# Crystals of space group P-62m: volume per atom and density

The table lists the volume per atom and density of 8 crystals of space group P-62m, calculated with r2SCAN in VASP 6.6.1. Unlike the other columns, the mean atomic mass was derived from the formula.

| crystal | volume per atom (Å³) | mean atomic mass (u) | density (g/cm³) |
|---|---|---|---|
| V10Si3Pb3 | 15.5 | 75.95 | 8.123 |
| TaNb5C3N3 | 10.9 | 60.29 | 9.167 |
| TaNb2N3 | 10.8 | 68.13 | 10.453 |
| RbO | 21.0 | 50.73 | 4.006 |
| TaV5N6 | 8.9 | 43.31 | 8.081 |
| Mg4AsCl5 | 24.8 | 34.94 | 2.336 |
| V10Si3Sn3 | 15.0 | 59.36 | 6.592 |
| V10Si3Ge3 | 13.5 | 50.72 | 6.252 |

- A higher density is mostly accompanied by a smaller volume per atom in this table.
- Although the density of V10Si3Pb3 (8.123 g/cm³) is higher than that of V10Si3Ge3 (6.252 g/cm³), the volume per atom of V10Si3Pb3 (15.5 Å³) is larger than that of V10Si3Ge3 (13.5 Å³).
- Since density is mean atomic mass over volume per atom, V10Si3Pb3 is denser than V10Si3Ge3 despite its larger volume per atom: its atoms are heavier on average (75.95 u against 50.72 u).
- Along V10Si3Ge3 13.5 Å³, V10Si3Sn3 15.0 Å³, V10Si3Pb3 15.5 Å³, where only one element changes, going down its group, the volume per atom increases monotonically.